### Calculated formation energy and band gap on the k-point mesh of crystals that contain bromine

To get a feel for how such data can be read, we start from a table of 14 crystals that contain bromine. Their formation energy and band gap on the k-point mesh were calculated with PBE+U in VASP. Zero stands for any gap under 0.1 eV.

```
crystal,structure,formation energy (eV/atom),gap on the k-point mesh (eV)
Eu7BrClF12,P-6,-3.924,2.36
Gd3BrO4,Cmcm,-3.661,3.96
SrGdBrO2,Cmcm,-3.220,2.55
Gd5Sb2BrO10,C2/m,-3.195,1.79
Eu6BrCl3O4,Pmn2_1,-2.857,0.26
Cs3Gd2Br3Cl6,R-3c,-2.496,4.39
SrEu4Br10,R-3m,-2.451,3.08
BaGdBr5,C2/c,-2.381,3.00
CsEuBr3,Pnma,-2.332,2.89
GdSBr,P2_1/c,-2.323,2.70
EuGdBr5,C2/c,-2.279,2.82
EuIBr,Pnma,-2.174,2.91
Na3GdBr6,P2_1/c,-2.014,4.11
GdAg3Br6,R-3,-1.254,2.40
```

It is worth checking whether the formation energy and the band gap on the k-point mesh are related, but in this table there is no clear connection between them. Reading down the column, we find that the formation energy is highest for GdAg3Br6, at -1.254 eV/atom, and lowest for Eu7BrClF12, at -3.924 eV/atom.